### Maximum atomic spin moment and maximum gap near the Fermi level for point defects in crystals that contain sulfur

The table below lists the maximum atomic spin moment and maximum gap near the Fermi level of 11 point defects in crystals that contain sulfur, calculated with PBEsol in CP2K 2026.2. All calculations use structures relaxed beforehand with r2SCAN.

| crystal | crystal structure | defect | max. spin moment of an atom (μB) | max. gap near the Fermi level (eV) |
|---|---|---|---|---|
| LiHS | Pmc2_1 | H vacancy (site 1 of 2), cell of 23 atoms | 0.85 | 3.1 |
| Na2SO4 | Fddd | Cd-doped, cell of 28 atoms | 0.83 | 2.5 |
| Mg2AlAgS4 | I-42m | Na-doped, cell of 40 atoms | 0.09 | 2.1 |
| CuCSN | P6_3mc | O-doped, cell of 32 atoms | 0.55 | 1.3 |
| Pt2SnS6 | – | Br-doped, sheet, cell of 27 atoms | 0.43 | 1.1 |
| ZnS | P6_3mc | Cr-doped, cell of 36 atoms | 3.97 | 0.6 |
| Cd2HgS3 | P3m1 | Cd vacancy (site 2 of 2), cell of 23 atoms | 0.00 | 0.5 |
| Hf2SN2 | P-3m1 | V-doped, cell of 30 atoms | 1.05 | 0.4 |
| Mg2ZnCdS2O2 | Pm | 25% N | 0.74 | 0.4 |
| ZrPtSe2S2 | – | 12.5% I, sheet | 0.37 | 0.4 |
| Cu2AgPS4 | Pmn2_1 | Pb-doped, cell of 32 atoms | 0.27 | 0.3 |

No clear connection between maximum atomic spin moment and maximum gap near the Fermi level appears in these data. Of all entries, Cr-doped ZnS has the largest maximum atomic spin moment (3.97 μB) and the Cd vacancy in Cd2HgS3 the smallest (0.00 μB).